## Calculated band gaps for crystals that contain calcium

The values below were calculated, not measured. They cover band gaps for 11 crystals that contain calcium and were obtained with HSE06 in VASP 6.6.1. The structures used here came from an earlier relaxation with r2SCAN. The mean atomic mass was derived from the formula alone.

| crystal | structure | band gap (eV) | mean atomic mass (u) |
|---|---|---|---|
| CaMnO2 | P4/mmm | 2.1 | 32 |
| CaSi2 | R-3m | 0.0 | 32 |
| CaMgS2 | P4/mmm | 3.1 | 32 |
| Ca3SiS | Imma | 1.1 | 36 |
| Ca3HfSnO7 | I4mm | 4.7 | 44 |
| CaMg3Se4 | Cm | 3.5 | 54 |
| CaW2O6 | P-31m | 0.0 | 56 |
| Ca4BiAsO | Cmcm | 1.7 | 66 |
| Ca2PtGe3 | P6/mmm | 0.0 | 82 |
| CsCaIBr2 | P4/mmm | 5.3 | 92 |
| Ca2Pb | Pnma | 0.4 | 96 |

No clear relation between band gap and mean atomic mass was found in this table.